We calculated the densities of states near the Fermi level of 8 crystals that contain platinum. The method was r2SCAN. The calculations ran in VASP 6.6.1. Structure relaxation was done separately, with PBE. Note the difference between the columns. The mean atomic mass follows from the formula, not from the calculations.

| crystal | structure | DOS within 0.2 eV of the Fermi level (states/eV per atom) | mean atomic mass (u) |
|---|---|---|---|
| AlCuPt2 | P4/mmm | 0.194 | 120 |
| Pt4SiGe3 | Pm | 0.234 | 128 |
| Al2CoPt | P4/mmm | 0.281 | 77 |
| MnAlPtSn | F-43m | 0.326 | 99 |
| Cu4Pt | Immm | 0.344 | 90 |
| Ga2Pt | I4/mcm | 0.372 | 112 |
| Al3CoNiPt | P4mm | 0.449 | 66 |
| Pt2Ir2SiGe | P3m1 | 0.456 | 146 |

The highest density of states near the Fermi level in the table belongs to Pt2Ir2SiGe, at 0.456 states/eV per atom. The lowest belongs to AlCuPt2, at 0.194 states/eV per atom. There is no clear link between the density of states near the Fermi level and the mean atomic mass in this set. Al3CoNiPt (0.449 states/eV per atom) and Pt2Ir2SiGe (0.456 states/eV per atom) are close in density of states near the Fermi level. In mean atomic mass they are far apart, at 66 u and 146 u.